For this table we took 9 crystals of space group Imm2 that contain nitrogen and ran PBE+D3 calculations in CP2K to get their band gap, lattice parameter a and density. Mean atomic mass was taken straight from the formula rather than from the calculations.

<table>
<tr><th>crystal</th><th>band gap (eV)</th><th>a (Å)</th><th>mean atomic mass (u)</th><th>density (g/cm³)</th></tr>
<tr><td>Ga2BiN3</td><td>0.0</td><td>3.334</td><td>65.07</td><td>7.524</td></tr>
<tr><td>In2B3N5</td><td>1.2</td><td>2.880</td><td>33.21</td><td>6.056</td></tr>
<tr><td>In3As2N</td><td>0.0</td><td>4.077</td><td>84.72</td><td>5.856</td></tr>
<tr><td>Ga3As2N</td><td>0.0</td><td>3.770</td><td>62.17</td><td>5.473</td></tr>
<tr><td>Al2Ga3Sb3N2</td><td>0.0</td><td>3.856</td><td>65.64</td><td>5.259</td></tr>
<tr><td>Ge2N2O</td><td>2.6</td><td>3.091</td><td>37.85</td><td>4.500</td></tr>
<tr><td>Al3As2N</td><td>0.0</td><td>3.706</td><td>40.80</td><td>3.768</td></tr>
<tr><td>B3PN2</td><td>0.8</td><td>2.784</td><td>15.24</td><td>3.279</td></tr>
<tr><td>AlB3N4</td><td>3.1</td><td>2.643</td><td>14.43</td><td>2.350</td></tr>
</table>

The largest lattice parameter a in the table belonged to In3As2N (4.077 Å), and the smallest lattice parameter a belonged to AlB3N4 (2.643 Å). On the whole, lattice parameter a and mean atomic mass moved together here. Where the lattice parameter a was larger, the mean atomic mass was mostly higher. Take Ga3As2N and Ga2BiN3. Ga3As2N had a larger lattice parameter a (3.770 Å vs. 3.334 Å) but a lower mean atomic mass (62.17 u vs. 65.07 u), which went against the trend. Going down the group in the series Al3As2N 3.706 Å, Ga3As2N 3.770 Å, In3As2N 4.077 Å, the lattice parameter a rose at every step.